Computed Fermi velocities across crystals of two elements

The Fermi velocities of 19 crystals of two elements were computed in PySCF at the PBEsol level and are listed here. Structures come from a prior relaxation with PBE. The mean atomic mass column is derived from each formula rather than computed.

| crystal | structure | mean Fermi velocity (×10⁵ m/s) | mean atomic mass (u) |
|---|---|---|---|
| RuSi | NiAs type | 2.4 | 64.58 |
| DyEr | WC type | 0.7 | 164.88 |
| LiAg2 | P-3m1 | 11.1 | 74.23 |
| NbW | Cmme | 6.0 | 138.37 |
| GdTl3 | Cu3Au type | 7.0 | 192.60 |
| TaW | CsCl type | 6.8 | 182.39 |
| NbW | Cmmm | 7.1 | 138.37 |
| AgF | rock salt | 2.1 | 63.43 |
| PdPt3 | Cu3Au type | 3.1 | 172.91 |
| HfN | rock salt | 11.0 | 96.25 |
| Nb2C | CdI2 type | 3.1 | 65.94 |
| ErY | WC type | 2.6 | 128.08 |
| MnW | Cmmm | 4.8 | 119.39 |
| TiS | WC type | 2.2 | 39.96 |
| Al2Ir | P4/mmm | 8.8 | 82.06 |
| WMo | Imma | 7.2 | 139.90 |
| InBi | P4/nmm | 6.5 | 161.90 |
| WMo | Cmmm | 7.6 | 139.90 |
| SiC | WC type | 10.9 | 20.05 |

At 11.1 ×10⁵ m/s, the Fermi velocity of LiAg2 is the highest in the set, and at 0.7 ×10⁵ m/s, that of DyEr is the lowest. Across the table, the mean atomic mass says little about the Fermi velocity.